## Calculated values of distance to the site's neighbours and change in volume per atom for point defects in crystals that contain indium

Calculated distance to the site's neighbours and change in volume per atom of 8 point defects in crystals that contain indium are collected in the table. All values were obtained with PET-OMat-S in UPET 0.3.1.

```json
[
  {"crystal": "GaInSb2", "crystal structure": "R3m", "defect": "Si-doped, cell of 28 atoms", "mean distance to neighbours (Å)": 2.6422, "change in volume (%)": -1.6},
  {"crystal": "AlInAsP", "crystal structure": "Pmm2", "defect": "Pb-doped, cell of 32 atoms", "mean distance to neighbours (Å)": 2.7363, "change in volume (%)": 2.5},
  {"crystal": "GaInS3", "crystal structure": "Cm", "defect": "16.7% Cd", "mean distance to neighbours (Å)": 2.6923, "change in volume (%)": 1.4},
  {"crystal": "GaIn5As6", "crystal structure": "Pm", "defect": "16.7% Se", "mean distance to neighbours (Å)": 2.7731, "change in volume (%)": 2.5},
  {"crystal": "AlGa2In2P5", "crystal structure": "Cm", "defect": "Mg-doped, cell of 30 atoms", "mean distance to neighbours (Å)": 2.5184, "change in volume (%)": -0.3},
  {"crystal": "ScIn3N4", "crystal structure": "Pm-3m", "defect": "12.5% C", "mean distance to neighbours (Å)": 2.3347, "change in volume (%)": 1.1},
  {"crystal": "In5As4P", "crystal structure": "I-4", "defect": "25% Te", "mean distance to neighbours (Å)": 2.9507, "change in volume (%)": 7.5},
  {"crystal": "InN", "crystal structure": "zinc blende", "defect": "Si-doped, cell of 32 atoms", "mean distance to neighbours (Å)": 1.8158, "change in volume (%)": -3.1}
]
```

Crystals with a larger change in volume per atom tend to have a larger distance to the site's neighbours as well. The trend does not hold for ScIn3N4 with 12.5% C and Si-doped GaInSb2. Although the change in volume per atom of ScIn3N4 with 12.5% C is larger (1.1 % compared with -1.6 %), its distance to the site's neighbours is smaller, at 2.3347 Å against 2.6422 Å. Crystals that contain arsenic, 3 in number, have a mean change in volume per atom of 4.2 %, whereas the others have one of -0.5 %. The change in volume per atom is largest for In5As4P with 25% Te (7.5 %) and smallest for Si-doped InN (-3.1 %).